The table below lists the mean nearest-neighbour distance and density of 14 crystals that contain aluminium, calculated with revTPSS in VASP. The mean atomic mass is not a calculated result. It follows directly from the formula.

```
crystal      structure  mean atomic mass (u)  mean nearest-neighbour distance (Å)  density (g/cm³)
TaAlSiC            R3m                    62                                 2.24            7.904
TiAlNi2        Heusler                    48                                 2.52            6.443
Cr2AlC        P6_3/mmc                    36                                 2.12            5.476
AlGaInSb3         P3m1                    96                                 2.69            5.140
TiTaNbAl9         Fmm2                    47                                 2.69            4.998
TiNbAl5Mo       P4/mmm                    46                                 2.77            4.918
GaAlAs2         Pmn2_1                    62                                 2.46            4.470
BaAl2      cubic Laves                    64                                 3.15            4.259
TiNbAl6         P4/mmm                    38                                 2.70            4.016
AlGaF6             R-3                    26                                 1.83            3.862
ScAl2N3           P3m1                    23                                 1.93            3.288
ScAl2           P6/mmm                    33                                 2.72            3.030
Al2CS             P3m1                    25                                 2.04            2.632
CaAl2      cubic Laves                    31                                 2.98            2.476
```

In most cases a crystal with a higher density than another also has a higher mean atomic mass. One pair that goes against it is Cr2AlC (density 5.476 g/cm³, mean atomic mass 36 u) and BaAl2 (density 4.259 g/cm³, mean atomic mass 64 u). Cr2AlC has the higher density, yet its mean atomic mass is lower. Density is mean atomic mass over volume per atom. For BaAl2 the volume per atom is 24.86 Å³ and for Cr2AlC it is 10.84 Å³, so BaAl2 ends up less dense even though its atoms are heavier. ScAl2N3 and CaAl2 also break the trend. Of the two, ScAl2N3 has the higher density, 3.288 g/cm³ compared with 2.476 g/cm³, yet its mean atomic mass, 23 u, is lower than that of CaAl2, 31 u. CaAl2 is less dense than ScAl2N3 even with heavier atoms, since each atom takes up more space: 21.02 Å³ for CaAl2 and 11.86 Å³ for ScAl2N3. The density ranges from 2.476 g/cm³ for CaAl2 up to 7.904 g/cm³ for TaAlSiC.